Table of maximum gap near the Fermi level and distance to the site's neighbours for point defects in crystals that contain sulfur

The table lists the maximum gap near the Fermi level and distance to the site's neighbours of 18 point defects in crystals that contain sulfur. All values were calculated with PBE in GPAW.

```
crystal    crystal structure                             defect  max. gap near the Fermi level (eV)  mean distance to neighbours (Å)
Ba3SrS4                Pm-3m         Rb-doped, cell of 32 atoms                               2.369                             3.41
AlCuS2                 I-42d          I-doped, cell of 32 atoms                               0.975                             3.01
Al2S3                   R-3c          I-doped, cell of 30 atoms                               1.877                             2.87
Cd2SeS                  P3m1                           5.56% Sb                               1.022                             2.79
SnS2                       –  Se-doped, sheet, cell of 36 atoms                               1.506                             2.71
ZnCd2SeS2               Imm2                             25% In                               0.543                             2.63
Al2CS                    R3m         Br-doped, cell of 28 atoms                               0.827                             2.62
ZnS                   P6_3mc         In-doped, cell of 36 atoms                               1.642                             2.61
ZnCdSeS                  R3m         Ga-doped, cell of 28 atoms                               0.653                             2.55
Cd2TeS                 P-4m2          P-doped, cell of 32 atoms                               0.469                             2.52
Cd4TeSe2S               Pmm2                            12.5% P                               0.394                             2.52
MgZn5S6                 P3m1         Se-doped, cell of 36 atoms                               2.078                             2.49
Be4Se3S                P-43m         Br-doped, cell of 32 atoms                               2.591                             2.49
MoS2                       –  Ta-doped, sheet, cell of 36 atoms                               1.411                             2.46
Zn4SeS3                 P3m1                           16.7% As                               1.062                             2.41
GaS                        –  Fe-doped, sheet, cell of 36 atoms                               0.778                             2.35
ScCuSO                  Pmm2                             25% Zn                               0.352                             2.17
Na5AuSO2              P4/mmm         Ag-doped, cell of 36 atoms                               1.937                             2.03
```

Sorting these crystals by maximum gap near the Fermi level gives no clear pattern in the distance to the site's neighbours. 5 crystals in the table contain cadmium. Their mean maximum gap near the Fermi level is 0.616 eV. The mean for the other crystals is 1.493 eV. Br-doped Be4Se3S has the largest maximum gap near the Fermi level in the table, at 2.591 eV. ScCuSO with 25% Zn has the smallest, at 0.352 eV.